We calculated the electron affinity, ionisation energy and band gap of 11 films that contain indium with PBE+D3(BJ), using VASP. The table collects the results. The crystal structures were relaxed beforehand with PBE, a different method from the one used here.

| crystal | crystal structure | film | electron affinity (eV) | ionisation energy (eV) | band gap (eV) |
|---|---|---|---|---|---|
| InAgSe2(110) | I-42d | 10.9 Å | 4.70 | 5.62 | 0.9 |
| InCu3O2(0001) | R-3m | 13.1 Å | 3.95 | 4.37 | 0.4 |
| ZnIn2Se4(101) | I-42m | 15.7 Å | 4.87 | 5.75 | 0.9 |
| AlIn2SbAs2(11-20) | P3m1 | 4.4 Å | 3.66 | 5.17 | 1.5 |
| AlInO3(001) | C2/m | 17.6 Å | 5.33 | 6.28 | 1.0 |
| InN(11-20) | wurtzite | 7.2 Å | 4.81 | 5.33 | 0.5 |
| LiInO2(001) | I4_1/amd | 9.5 Å | 4.17 | 5.22 | 1.1 |
| Ga4InAs5(100) | Imm2 | 8.3 Å | 3.91 | 4.95 | 1.0 |
| InAs(110) | zinc blende | 4.4 Å | 3.60 | 5.09 | 1.5 |
| InBP2(11-20) | P3m1 | 3.7 Å | 4.35 | 5.27 | 0.9 |
| In2AsP(11-20) | P3m1 | 10.7 Å | 4.17 | 5.13 | 1.0 |

The ionisation energy ranges from 4.37 eV for InCu3O2(0001) up to 6.28 eV for AlInO3(001). Crystals with a larger electron affinity mostly have a higher ionisation energy too. Compare InCu3O2(0001) and AlIn2SbAs2(11-20). The electron affinity of InCu3O2(0001) is larger, 3.95 eV against 3.66 eV, but its ionisation energy is lower: 4.37 eV against 5.17 eV.